Calculated values of minimum optical phonon frequency and Debye temperature for elemental crystals

The table below gives the minimum optical phonon frequency and Debye temperature for 6 elemental crystals. All values were obtained from GFN1-xTB calculations carried out in tblite 0.8.0.

| crystal | structure | min. optical phonon at Γ (cm⁻¹) | elastic Debye temperature (K) |
|---|---|---|---|
| Ge | P4_32_12 | 53 | 312.20 |
| Ti | hcp | 152 | 454.99 |
| Ru | hcp | 158 | 478.41 |
| Ge | I4/mmm | 59 | 269.26 |
| Ge | Cmcm | 25 | 264.82 |
| C | I4/mmm | 758 | 2040.37 |

Among the crystals considered, C has the highest minimum optical phonon frequency (758 cm⁻¹), whereas Ge (Cmcm) has the lowest minimum optical phonon frequency (25 cm⁻¹). For the majority of entries, a crystal whose minimum optical phonon frequency is higher than that of another also has a higher Debye temperature. This trend is not without exceptions. Ge (I4/mmm) has a higher minimum optical phonon frequency than Ge (P4_32_12) (59 cm⁻¹ against 53 cm⁻¹), yet its Debye temperature is lower (269.26 K against 312.20 K). A mean minimum optical phonon frequency of 46 cm⁻¹ is found for the 3 crystals that contain germanium, and one of 356 cm⁻¹ for all others.